Calculated elastic constant C13, longitudinal speed of sound and bulk modulus of crystals of space group R-3c

This table covers 8 crystals of space group R-3c. For each of them it gives the elastic constant C13, longitudinal speed of sound and bulk modulus. The values come from PET-OMat-S calculations run in UPET 0.3.1.

```
crystal  C13 (GPa)  longitudinal speed of sound (km/s)  bulk modulus (GPa)
Al2O3        111.5                               10.54               231.8
VBO3         124.7                                8.68               186.8
GaBO3         81.6                                8.00               177.3
Al2S3         54.8                                7.60                96.0
NdAlO3        88.8                                7.17               186.3
InBO3         95.5                                6.77               149.1
Ru2O3        193.7                                6.12               218.3
Al2Se3        42.6                                5.22                74.8
```

Sorted by bulk modulus, the table starts with Al2Se3 at 74.8 GPa. It ends with Al2O3 at 231.8 GPa. In most pairs of crystals, the one with the higher elastic constant C13 also has the higher bulk modulus. An exception appears with VBO3 and Al2O3. With 124.7 GPa, VBO3 has the higher elastic constant C13, while Al2O3 has 111.5 GPa. The bulk modulus of VBO3, 186.8 GPa, is lower than the 231.8 GPa of Al2O3.